Crystals that contain magnesium compared by formation energy and minimum direct gap

We calculated the formation energy and minimum direct gap for 13 crystals that contain magnesium with PBE in CP2K 2026.2, and the results are listed below. The mean atomic mass only depends on which atoms are in the formula, so it is not part of the calculated results.

```
crystal     structure  mean atomic mass (u)  formation energy (eV/atom)  minimum direct gap (eV)
MgCd2Se2S       P-3m1                  73.2                     -0.7330                    0.882
MgZnO2         P4/nmm                  30.4                     -1.9401                    2.744
Mg3ZnO4        P2_1/m                  25.3                     -2.3202                    3.123
Li2MgTa2O7     I4/mmm                  42.7                     -2.6160                    2.884
MgZnO2             Pm                  30.4                     -1.9236                    1.786
Mg2SeS         P4/mmm                  39.9                     -1.2797                    2.067
MgHfAs2         I-42d                  88.2                     -0.4862                    1.683
Mg2TiO4          Imma                  22.9                     -2.8182                    2.679
MgSc2SnO6       P-6m2                  32.9                     -2.5178                    1.054
YMg2NbO6           Cc                  32.6                     -2.7778                    3.542
MgCdSeS          P3m1                  61.9                     -0.9560                    1.274
Mg2ScVO6           Cc                  24.1                     -2.6305                    2.293
MgZn2Te3         P3m1                  89.6                     -0.5784                    1.233
```

The formation energy runs from -2.8182 eV/atom for Mg2TiO4 up to -0.4862 eV/atom for MgHfAs2. There is a tendency here: a higher mean atomic mass usually goes along with a higher formation energy. Li2MgTa2O7 and MgZnO2 (Pm) go against this. With 42.7 u, Li2MgTa2O7 has the higher mean atomic mass (for MgZnO2 (Pm) it is 30.4 u), but the formation energy of Li2MgTa2O7, -2.6160 eV/atom, is lower than that of MgZnO2 (Pm), -1.9236 eV/atom. The 8 crystals that contain oxygen have a mean formation energy of -2.4430 eV/atom. For the others, the mean is -0.8067 eV/atom.